Films that contain indium: ionisation energy, minimum direct gap and electron affinity

Below are 11 films that contain indium with their ionisation energy, minimum direct gap and electron affinity. Each value was calculated in VASP with PBE+D3(BJ). The structures used here come from an earlier relaxation with PBEsol.

```
crystal	crystal structure	film	ionisation energy (eV)	minimum direct gap (eV)	electron affinity (eV)
Ga3InP4(010)	Cm	7.8 Å	5.31	1.690	4.1
InP(110)	zinc blende	12.5 Å	5.18	1.143	4.0
GaIn2Sb3(11-20)	P3m1	9.0 Å	4.54	0.869	3.9
In2SbAs(110)	–	9 Å, Sb at the surface	4.42	0.654	3.8
AlIn2As3(100)	Imm2	8.4 Å	5.04	1.190	3.9
In5Sb2As3(110)	–	11 Å, Sb at the surface	4.43	0.446	4.0
InAs(10-10)	wurtzite	7.4 Å	4.88	0.833	4.0
GaInSb2(11-20)	P3m1	8.9 Å	4.74	1.137	3.8
AlIn2Sb2P(010)	Cm	4.4 Å	5.08	1.565	3.6
AlInAsP(11-20)	P3m1	6.1 Å	5.45	1.421	4.4
Ga2In3SbAs4(100)	Imm2	4.2 Å	4.88	0.972	3.9
```

Crystals with a larger minimum direct gap mostly have a higher ionisation energy as well. There are exceptions. The trend does not hold for GaInSb2(11-20) and InAs(10-10). Minimum direct gap: 1.137 eV for GaInSb2(11-20), 0.833 eV for InAs(10-10). Ionisation energy: 4.74 eV for GaInSb2(11-20), 4.88 eV for InAs(10-10). So GaInSb2(11-20) has the larger minimum direct gap, but its ionisation energy is lower. Ga3InP4(010) has the largest minimum direct gap in the table, 1.690 eV. In5Sb2As3(110) has the smallest minimum direct gap, 0.446 eV.